Point defects in crystals that contain fluorine: calculated maximum atomic spin moment and maximum gap near the Fermi level

We computed the maximum atomic spin moment and maximum gap near the Fermi level of 7 point defects in crystals that contain fluorine with HSEsol in VASP. The values are listed below. Before these calculations, the structures were relaxed with a different method, PBEsol.

```
crystal   crystal structure                            defect  max. spin moment of an atom (μB)  max. gap near the Fermi level (eV)
CsCdF3     cubic perovskite                           16.7% O                               0.8                                2.42
Cs4IClF2               P4/m        Te-doped, cell of 32 atoms                               0.5                                2.63
BaBrF                P4/nmm                            25% Te                               0.5                                3.69
BaIF                 P4/nmm                             25% O                               0.6                                3.81
CoF2               P4_2/mnm  F interstitial, cell of 25 atoms                               2.9                                3.96
NaPF6                   R-3       P vacancy, cell of 31 atoms                               0.8                                4.98
NaF               rock salt        Zn-doped, cell of 32 atoms                               0.4                                5.60
```

The maximum atomic spin moment ranges from 0.4 μB for Zn-doped NaF to 2.9 μB for the F interstitial in CoF2. For these crystals, the maximum atomic spin moment and the maximum gap near the Fermi level appear to vary independently of each other.